## Defect formation energy, maximum shift of a host atom and density of states near the Fermi level of point defects in crystals that contain tin from calculation

We calculated the defect formation energy, maximum shift of a host atom and density of states near the Fermi level of 17 point defects in crystals that contain tin with PBEsol in the unnamed code, and the table collects the results.

```
crystal     crystal structure                                                                             defect  defect formation energy (eV)  max. shift of a host atom (Å)  DOS within 0.4 eV of the Fermi level (states/eV per atom)
Si2GeSnC2                P3m1                                                       Sn vacancy, cell of 23 atoms                           3.9                           0.56                                                       0.24
TaSn2SeS5                   –                                                Sn vacancy, sheet, cell of 35 atoms                           3.2                           0.52                                                       0.15
SiGe7Sn2                   Cm                                         Ge vacancy (site 7 of 7), cell of 29 atoms                           2.5                           0.51                                                       0.25
Zr2SnC               P6_3/mmc                                                   C interstitial, cell of 33 atoms                           2.4                           0.65                                                       0.36
GeSn              zinc blende                                                       Ge vacancy, cell of 31 atoms                           1.7                           0.45                                                       0.26
SiGeSn2                  P3m1                               Ge vacancy (next to 3 Si and 1 Sn), cell of 31 atoms                           1.6                           1.95                                                       0.24
Li3Ag3Sn2                Pmm2  Sn vacancy (site 1 of 2), −1% biaxial strain in the (001) plane, cell of 31 atoms                           1.5                           0.16                                                       0.29
Pd5GeSn                P4/mmm                                 Sn-on-Pd antisite (12-fold site), cell of 28 atoms                           1.5                           0.16                                                       0.33
Si2Ge7Sn5                 R3m                                                   H interstitial, cell of 43 atoms                           1.0                           1.96                                                       0.17
Ge3Sn                    P3m1                                        Ge vacancy (next to 4 Ge), cell of 35 atoms                           1.0                           2.04                                                       0.20
CuAu5Sn6                  R-3                                         Au vacancy (site 3 of 3), cell of 23 atoms                           0.7                           0.16                                                       0.36
Si3GeSnC3                 R3m                                                   H interstitial, cell of 33 atoms                           0.4                           0.30                                                       0.11
Ni4CuAuSn2               R-3m                   Ni vacancy (next to 1 Au, 3 Cu, 6 Ni and 4 Sn), cell of 31 atoms                           0.1                           0.27                                                       0.52
GeSnSb4Te8                P-1                                  Ge-on-Sb antisite (site 2 of 2), cell of 28 atoms                           0.0                           0.16                                                       0.43
Sn4S5                    I4/m                                                   H interstitial, cell of 37 atoms                          -0.1                           0.15                                                       0.36
CoRu2Sn               Heusler                                                Sn-on-Co antisite, cell of 32 atoms                          -0.8                           0.05                                                       1.20
AuSn4                    C2/c                                                   O interstitial, cell of 31 atoms                          -1.7                           0.38                                                       0.39
```

Among these crystals, the Sn-on-Co antisite in CoRu2Sn has the smallest maximum shift of a host atom, 0.05 Å, while that of the Ge vacancy in Ge3Sn is largest, 2.04 Å. A higher density of states near the Fermi level tends to go with a smaller maximum shift of a host atom in this table. The tendency does not hold for the C interstitial in Zr2SnC and the H interstitial in Si3GeSnC3. Although the C interstitial in Zr2SnC has the higher density of states near the Fermi level, 0.36 states/eV per atom compared with 0.11 states/eV per atom, its maximum shift of a host atom of 0.65 Å is larger than the 0.30 Å of the H interstitial in Si3GeSnC3. The 5 crystals that contain silicon have a mean maximum shift of a host atom of 1.06 Å, the others one of 0.43 Å. Each defect energy is for a neutral defect, with the pure elements as the source and sink of atoms.